This table covers 9 point defects in crystals that contain nitrogen. Their substitution energy and maximum atomic spin moment were obtained from calculations with PBEsol in Quantum ESPRESSO.

| crystal | crystal structure | defect | substitution energy (eV) | max. spin moment of an atom (μB) |
|---|---|---|---|---|
| Al5GaN6 | P31m | Si-doped, cell of 36 atoms | 7.633 | 0.185 |
| Sc3Al2N5 | C2/m | Si-doped, cell of 30 atoms | 7.374 | 0.205 |
| Al3NO3 | R-3m | C-doped, cell of 28 atoms | 5.116 | 0.409 |
| Si2N2O | Cmc2_1 | S-doped, cell of 30 atoms | 4.860 | 0.110 |
| Ge2N2O | Cmc2_1 | P-doped, cell of 30 atoms | 4.591 | 0.357 |
| TiCrN2 | P4/mmm | Co-doped, cell of 32 atoms | 1.401 | 2.120 |
| Ti2CrCN2 | P-3m1 | B-doped, cell of 24 atoms | 1.008 | 2.023 |
| ZrTiTaN3 | P3m1 | V-doped, cell of 24 atoms | −0.016 | 0.447 |
| NbMoN2 | P-3m1 | Mn-doped, cell of 32 atoms | −0.455 | 3.369 |

As the substitution energy increases, the maximum atomic spin moment tends to decrease. Take Si-doped Sc3Al2N5 and S-doped Si2N2O. The substitution energy of Si-doped Sc3Al2N5 is higher, 7.374 eV against 4.860 eV, but its maximum atomic spin moment, 0.205 μB, is larger than that of S-doped Si2N2O, 0.110 μB. The defects are neutral, and their energies refer to atoms exchanged with the pure elements.